We calculated the work function and density of states near the Fermi level of 6 films with (110) faces that contain carbon. The calculations used PW91 and were run in GPAW. The crystal structures were relaxed beforehand with another method, PBE.

| crystal | crystal structure | film | work function (eV) | DOS within 0.2 eV of the Fermi level (states/eV per atom) |
|---|---|---|---|---|
| Ta2VC3(110) | – | 10 Å, V at the surface | 4.439 | 0.4 |
| TaC(110) | – | 10 Å, Ta at the surface | 4.081 | 0.4 |
| Ta2NbC3(110) | – | 10 Å, Nb at the surface | 3.903 | 0.4 |
| HfC(110) | rock salt | 11.5 Å | 3.713 | 0.4 |
| ZrTa2C3(110) | – | 10 Å, Zr at the surface | 2.963 | 0.3 |
| HfTaNbC3(110) | I4mm | 9.1 Å | 3.518 | 0.2 |

At the top of the range in work function is Ta2VC3(110), with 4.439 eV. At the bottom is ZrTa2C3(110), with 2.963 eV. The density of states near the Fermi level and the work function tend to rise together. A higher density of states near the Fermi level usually comes with a larger work function. ZrTa2C3(110) and HfTaNbC3(110) break the tendency. With 0.3 states/eV per atom, ZrTa2C3(110) has a higher density of states near the Fermi level than HfTaNbC3(110), which has 0.2 states/eV per atom. Yet the work function of ZrTa2C3(110), 2.963 eV, is smaller than that of HfTaNbC3(110), 3.518 eV.